Here are 8 crystals of space group R-3 with their density, band gap and volume per atom, calculated with PBE using the unnamed code. Unlike the other columns, the mean atomic mass is simply worked out from the formula.

```
crystal  density (g/cm³)  mean atomic mass (u)  band gap (eV)  volume per atom (Å³)
CaPtCl6             3.63                 55.98           1.67                 25.63
MgSn6N              6.20                 93.82           0.00                 25.11
Zr2HfS6             3.87                 61.48           1.16                 26.41
Ta3Si              12.71                142.73           0.00                 18.65
Ga6GeTe             5.93                 77.32           0.00                 21.66
Si4Ge3              3.61                 47.18           0.71                 21.72
B3Br                2.84                 28.08           0.97                 16.42
PtBF6               6.30                 39.98           0.00                 10.54
```

Crystals with a larger band gap mostly have a lower density, though not in every case. Against this, CaPtCl6 has a larger band gap than B3Br (1.67 eV against 0.97 eV), while its density is higher: 3.63 g/cm³ against 2.84 g/cm³.